Results for crystals of space group Pmm2: formation energy and volume per atom

We computed formation energy and volume per atom with PBE+D3(BJ) in VASP for 19 crystals of space group Pmm2, and the table gives the results. Unlike the other columns, the mean atomic mass needs no calculation, since the formula fixes it.

```
crystal,formation energy (eV/atom),volume per atom (Å³),mean atomic mass (u)
Al2GaPN4,-0.274,12.5,26.34
TiCdCl2O2,-1.899,18.1,43.86
VCuPCl,-0.190,14.9,45.23
AlCuSeO,-0.736,18.4,46.37
ZrHfNb2O8,-2.948,10.8,48.63
NbMo3S8,-1.040,17.5,53.10
V2WMoS8,-0.970,16.8,53.18
KInSeO,-1.088,25.9,62.22
NbReSn2S8,-0.464,20.3,64.42
NbW2MoS8,-1.013,17.6,67.75
Ta3NbS8,-1.174,18.4,74.35
Ta2ReMoS8,-0.945,17.8,75.05
ScAuSeS,-1.025,19.8,88.24
W2SeS3,-0.845,18.0,90.47
Re3SnSe4S4,-0.254,19.8,93.46
TiSnPbC,0.414,21.7,96.45
Hf2ReWSe8,-0.749,21.4,113.23
Cd2Hg2I5Cl3,-0.769,35.3,113.90
W3MoTe8,-0.119,24.2,139.02
```

Of all entries, Cd2Hg2I5Cl3 has the largest volume per atom, at 35.3 Å³, and ZrHfNb2O8 the smallest, at 10.8 Å³. If you compare crystals two at a time, the one with the larger volume per atom mostly also has the higher mean atomic mass. Look at KInSeO and W2SeS3 to see that the rule is not strict: KInSeO has a larger volume per atom (25.9 Å³ against 18.0 Å³), but a lower mean atomic mass (62.22 u against 90.47 u).